We calculated the elastic constant C44, mean nearest-neighbour distance and elastic constant C11 of 14 crystals of space group Pm-3m that contain oxygen with MACE-MPA-0 in MACE. The table collects the results.

```
crystal  C44 (GPa)  mean nearest-neighbour distance (Å)  C11 (GPa)
Ba3ZnO        15.7                               2.9797      45.74
Ba3SnO        23.5                               2.9743      73.85
Sr3ZnO        28.1                               2.8078      53.71
La3MgO        31.1                               2.7604      83.19
Ca3ZnO        37.9                               2.6256      66.05
Yb3SnO        60.8                               2.5937     130.77
Ca3SiO        43.3                               2.5807     104.80
Y3AlO         55.5                               2.5766     140.63
Ag3IO          9.5                               2.5057      83.47
Eu3CoO4       52.6                               2.4634     204.52
Sc3GaO        67.9                               2.3687     183.89
SbO           20.4                               2.3378     181.03
Mg3ZnO4      120.1                               2.1391     257.62
TaO           86.7                               2.1247     369.45
```

Crystals with a higher elastic constant C11 tend to have a smaller mean nearest-neighbour distance. Against this tendency, Yb3SnO has a higher elastic constant C11 than Ag3IO (130.77 GPa and 83.47 GPa) and still a larger mean nearest-neighbour distance (2.5937 Å and 2.5057 Å). For Ca3ZnO 2.6256 Å, Sr3ZnO 2.8078 Å, Ba3ZnO 2.9797 Å, where only one element changes down a group, each step increases the mean nearest-neighbour distance.